This table contains calculated values of elastic constant C13, longitudinal speed of sound and minimum optical phonon frequency for 12 crystals that contain vanadium. The calculations used MACE-MPA-0 and were carried out in MACE.

\begin{tabular}{lrrrr}
\hline
crystal & structure & C13 (GPa) & longitudinal speed of sound (km/s) & min. optical phonon at Γ (cm⁻¹) \\
\hline
Hf2V2WC5 & R-3m & 224.8 & 7.1 & 79.1 \\
TaVC2 & P4/mmm & 146.0 & 7.5 & 160.2 \\
Ta2NbVC4 & P4/mmm & 157.4 & 7.6 & 117.4 \\
KVO2 & P4/mmm & 49.5 & 7.3 & -455.4 \\
TaVSi2 & R-3m & 102.6 & 5.1 & 149.2 \\
ZrVN2 & P4/mmm & 144.4 & 7.4 & 99.2 \\
TiNbVN3 & P3m1 & 212.9 & 8.0 & 121.1 \\
NbVC & P3m1 & 158.0 & 6.8 & 166.4 \\
TaVWSi6 & I4mm & 120.1 & 7.2 & 95.9 \\
Ta2VWC2 & P3m1 & 179.4 & 5.8 & 62.3 \\
VSi4C5 & R3m & 99.1 & 9.9 & 109.4 \\
Zr2VCN2 & I4mm & 125.4 & 8.0 & 68.3 \\
\hline
\end{tabular}

Minimum optical phonon frequency ranges from -455.4 cm⁻¹ for KVO2 to 166.4 cm⁻¹ for NbVC. Sorting the entries by elastic constant C13 does not produce any recognizable order in minimum optical phonon frequency. Negative entries in the phonon table denote imaginary frequencies. Their presence indicates that the structure is not stable in this form. Synthesizability is outside the scope of these calculations, and some of the crystals exist only on paper.